Density of states near the Fermi level and work function of films with (001) faces

Below you'll find density of states near the Fermi level and work function of 11 films with (001) faces, as calculated with revPBE in GPAW. Before these runs, all structures were relaxed with PBEsol.

```
crystal        crystal structure                     film  DOS within 0.2 eV of the Fermi level (states/eV per atom)  work function (eV)
TiC(001)               rock salt                    6.4 Å                                                      0.190                 4.3
Si3SnC6(001)                   –   8 Å, Sn at the surface                                                      0.201                 3.8
Cd2Au3(001)                 C2/m                   14.2 Å                                                      0.254                 4.2
Al2Ru2Ge(001)                  –  14 Å, Ge at the surface                                                      0.257                 4.3
Sc3Ti2N5(001)                  –  11 Å, Ti at the surface                                                      0.308                 2.9
Au4Pd(001)                  C2/m                   18.0 Å                                                      0.333                 4.7
WSi2(001)                 I4/mmm                   11.7 Å                                                      0.474                 4.4
MnFe3B4(001)                   –   8 Å, Mn at the surface                                                      0.602                 4.5
Fe3NiB4(001)                   –   8 Å, Ni at the surface                                                      0.651                 4.9
Cd3Fe2O5(001)                  –  12 Å, Fe at the surface                                                      0.836                 3.5
Fe2As(001)                P4/nmm                   17.3 Å                                                      0.914                 3.7
```

For TiC(001) the density of states near the Fermi level is 0.190 states/eV per atom, the lowest in the set, whereas Fe2As(001) reaches 0.914 states/eV per atom, the highest. In this table, density of states near the Fermi level and work function don't appear to be related in any clear way. Mean density of states near the Fermi level: 0.751 states/eV per atom for the 4 crystals that contain iron, 0.288 states/eV per atom for all the others.